Calculations with LAK in VASP were carried out for 7 crystals that contain gallium, and the resulting minimum direct gap, Poisson's ratio and mean nearest-neighbour distance are collected in the table. The mean atomic mass in the table is not a result of the calculations but follows directly from the formula.

| crystal | structure | mean atomic mass (u) | minimum direct gap (eV) | Poisson's ratio | mean nearest-neighbour distance (Å) |
|---|---|---|---|---|---|
| GaN | zinc blende | 41.9 | 2.33 | 0.28 | 1.9748 |
| YGaN2 | P-4m2 | 46.7 | 2.30 | 0.37 | 2.0936 |
| GaN | rock salt | 41.9 | 3.45 | 0.24 | 2.1257 |
| GaAlP2 | P-4m2 | 39.7 | 2.45 | 0.23 | 2.3813 |
| GaP | zinc blende | 50.3 | 2.59 | 0.22 | 2.3893 |
| GaP | wurtzite | 50.3 | 2.11 | 0.21 | 2.3895 |
| GaAs | zinc blende | 72.3 | 1.02 | 0.22 | 2.4930 |

The highest Poisson's ratio in the table is found for YGaN2 (0.37), and the lowest Poisson's ratio for GaP (wurtzite) (0.21). Where a crystal has a larger mean nearest-neighbour distance than another, its Poisson's ratio is in most cases lower. A counterexample is given by YGaN2 and GaN (zinc blende). Although YGaN2 has the larger mean nearest-neighbour distance (2.0936 Å against 1.9748 Å), a higher Poisson's ratio is obtained for it (0.37 against 0.28). When only the 3 crystals that contain nitrogen are considered, the mean Poisson's ratio is 0.30. The rest average 0.22.